For 13 crystals of space group Fmm2, the table gives the Young's modulus and bulk modulus as calculated with MACE-MPA-0 in MACE.

```
crystal       Young's modulus (GPa)  bulk modulus (GPa)
Nb4CN3                       369.10              359.52
Ta2W2CN3                     351.91              342.60
Ta2V2CN3                     309.41              292.89
Pd7RhMo                      187.43              179.71
Ni3Au2Pd2Pt                  129.96              156.94
Ti2AlNiCu12                  127.71              138.03
Ca2Ti2SO5                    117.97               91.10
Si2GePb2C3                    94.23              110.17
Al8SbAs4PN2                   81.87               90.66
Si2Ge3Sn2C                    57.18               59.90
Mg2Zn2TeSe2S                  51.34               48.27
SiSn3                         35.09               40.89
Zn2Al3In                      31.36               57.90
```

Nb4CN3 has the highest Young's modulus in the table (369.10 GPa), and Zn2Al3In has the lowest Young's modulus (31.36 GPa). As a tendency, a higher bulk modulus is found together with a higher Young's modulus. Compared with Si2GePb2C3, Ca2Ti2SO5 has the higher Young's modulus (117.97 GPa against 94.23 GPa), yet its bulk modulus is lower, at 91.10 GPa against 110.17 GPa. Averaged over the 4 crystals that contain nitrogen, the Young's modulus is 278.07 GPa. The remaining crystals average 92.47 GPa.